## Table of elastic constant C12, volume per atom, elastic constant C13 and elastic constant C33 for crystals of space group P4/mmm that contain nitrogen

Using UPET with PET-OMat-S, the elastic constant C12, volume per atom, elastic constant C13 and elastic constant C33 were calculated for 21 crystals of space group P4/mmm that contain nitrogen. The table shows the results.

| crystal | C12 (GPa) | volume per atom (Å³) | C13 (GPa) | C33 (GPa) |
|---|---|---|---|---|
| La2PN | 72.7 | 23.556 | 48 | 190.09 |
| Mg6Zn2PN | 23.6 | 19.688 | 24 | 107.21 |
| Mg6Zn2BN | 27.2 | 17.331 | 32 | 115.60 |
| ZrHfCN | 156.0 | 12.342 | 104 | 512.18 |
| SrMnNO2 | 56.3 | 12.159 | 64 | 205.73 |
| Mn6Ni2CN | 59.7 | 11.430 | 49 | 182.56 |
| Zr2TiTaN4 | 135.2 | 11.211 | 130 | 535.11 |
| ZrCrCN | 145.1 | 11.192 | 91 | 548.13 |
| ZrMoN2 | 292.5 | 11.114 | 130 | 524.64 |
| InAlN2 | 45.2 | 11.020 | 136 | 292.77 |
| Mn2GaCoN | 136.2 | 10.752 | 103 | 291.33 |
| Ga3InN4 | 41.8 | 10.735 | 131 | 275.68 |
| NbMoN2 | 342.1 | 10.614 | 167 | 571.99 |
| TaMoN2 | 362.1 | 10.523 | 184 | 614.88 |
| NbAlCN | 110.5 | 10.421 | 158 | 397.08 |
| ScAlN2 | 55.2 | 10.209 | 124 | 368.67 |
| Al3InN4 | 38.6 | 9.794 | 137 | 277.24 |
| Ti4CN3 | 171.0 | 9.757 | 135 | 515.58 |
| VWN2 | 391.5 | 9.671 | 177 | 618.47 |
| CrMoN2 | 255.8 | 9.467 | 135 | 494.97 |
| GaAlN2 | 9.1 | 9.097 | 149 | 336.90 |

On the whole, the volume per atom is smaller where the elastic constant C13 is higher. Compare InAlN2 with ScAlN2. The elastic constant C13 of InAlN2 is higher (136 GPa against 124 GPa), while its volume per atom is larger (11.020 Å³ against 10.209 Å³).